### Calculated mean nearest-neighbour distance and effective electron mass of crystals of 5 elements

The values in this table are calculated mean nearest-neighbour distance and effective electron mass for 11 crystals of 5 elements, obtained with PBEsol as implemented in VASP.

| crystal | structure | mean nearest-neighbour distance (Å) | electron mass (mₑ) |
|---|---|---|---|
| MgCdSi4Sn2O12 | C2 | 1.749 | 0.74 |
| HfSiGe2N4O2 | P1 | 1.756 | 0.44 |
| YSc3In2B3N9 | P31m | 1.822 | 1.19 |
| SrSiGePbO6 | Pmmm | 2.002 | 0.22 |
| YSc4AlGaN7 | Cm | 2.128 | 0.32 |
| KSrHfBiO6 | F-43m | 2.223 | 0.36 |
| Mg3ZnBe2Cd2S8 | P2 | 2.285 | 0.23 |
| CaMg2CdI2N2 | Cmm2 | 2.301 | 0.45 |
| Mg3ZnCd2Se3S3 | P31m | 2.444 | 0.15 |
| MgZnCd2Se2S2 | P3m1 | 2.450 | 0.13 |
| ScAlGaInAs4 | Pm | 2.506 | 0.08 |

Crystals with a larger effective electron mass mostly have a smaller mean nearest-neighbour distance. CaMg2CdI2N2 departs from this pattern relative to SrSiGePbO6. Its effective electron mass is larger, 0.45 mₑ against 0.22 mₑ, while its mean nearest-neighbour distance is larger, 2.301 Å against 2.002 Å. At 2.506 Å, the mean nearest-neighbour distance of ScAlGaInAs4 is the largest in the table. The smallest is that of MgCdSi4Sn2O12, at 1.749 Å.